Degree of spin polarisation near the Fermi level and volume per atom, computed for crystals of four elements

Values of degree of spin polarisation near the Fermi level and volume per atom for 15 crystals of four elements are given below. They were computed with SIESTA using PW91.

<table>
<tr><th>crystal</th><th>degree of spin polarisation (%)</th><th>volume per atom (Å³)</th></tr>
<tr><td>MnCoNi5Pd (Pmm2)</td><td>58</td><td>11.74</td></tr>
<tr><td>MnCoCu2O4 (I-4m2)</td><td>24</td><td>9.90</td></tr>
<tr><td>CrFeNiCu (P4mm)</td><td>17</td><td>11.48</td></tr>
<tr><td>MnNiPdPt (Pmmm)</td><td>21</td><td>13.98</td></tr>
<tr><td>Fe2Co2NiPd3 (P2/m)</td><td>70</td><td>13.05</td></tr>
<tr><td>MnCoPdPt5 (Pmm2)</td><td>18</td><td>14.86</td></tr>
<tr><td>Sr2NbRuO6 (P4/mmm)</td><td>43</td><td>13.00</td></tr>
<tr><td>AlRuSb2O6 (C2/m)</td><td>20</td><td>12.11</td></tr>
<tr><td>Sr2MnFeO6 (P4/mmm)</td><td>46</td><td>11.49</td></tr>
<tr><td>LiReBiSb (I4/mmm)</td><td>11</td><td>22.61</td></tr>
<tr><td>Ti3Co3Si2Ge (P-6)</td><td>5</td><td>13.34</td></tr>
<tr><td>Sr2TiMoS6 (I4/m)</td><td>30</td><td>21.45</td></tr>
<tr><td>Li2MnCoO4 (I-4m2)</td><td>20</td><td>8.50</td></tr>
<tr><td>ZnCrFeNi (P4mm)</td><td>23</td><td>12.92</td></tr>
<tr><td>MnCoCu5Pd (Pmm2)</td><td>48</td><td>12.48</td></tr>
</table>

Degree of spin polarisation near the Fermi level: maximum 70 % for Fe2Co2NiPd3, minimum 5 % for Ti3Co3Si2Ge. Across the listed crystals, volume per atom and degree of spin polarisation near the Fermi level vary without a clear connection. Crystals that contain palladium (5 entries) have a mean degree of spin polarisation near the Fermi level of 43 %, the others one of 24 %.